### Table: density, lattice parameter c, lattice parameter b and band gap of crystals of space group Cmc2_1 that contain fluorine

Calculated values of density, lattice parameter c, lattice parameter b and band gap for 6 crystals of space group Cmc2_1 that contain fluorine are given below. All runs used PBE in VASP.

| crystal | density (g/cm³) | c (Å) | b (Å) | band gap (eV) |
|---|---|---|---|---|
| CaMgF4 | 3.004 | 5.444 | 14.7831 | 6.66 |
| SrMgF4 | 3.741 | 5.697 | 14.7382 | 6.70 |
| BaCuF4 | 5.033 | 5.806 | 14.6529 | 0.00 |
| BaZnF4 | 4.930 | 5.949 | 14.9308 | 4.53 |
| BaMnF4 | 4.494 | 6.044 | 15.3923 | 1.95 |
| LaTaN2F2 | 7.123 | 6.195 | 15.0807 | 2.34 |

- A higher density tended to go with a larger lattice parameter c in this table.
- One case ran the other way: BaCuF4, with the higher density (5.033 g/cm³ against 4.494 g/cm³ for BaMnF4), had a lattice parameter c of 5.806 Å, smaller than the 6.044 Å of BaMnF4.
- LaTaN2F2 came out with the largest lattice parameter c (6.195 Å), while CaMgF4 had the smallest lattice parameter c (5.444 Å).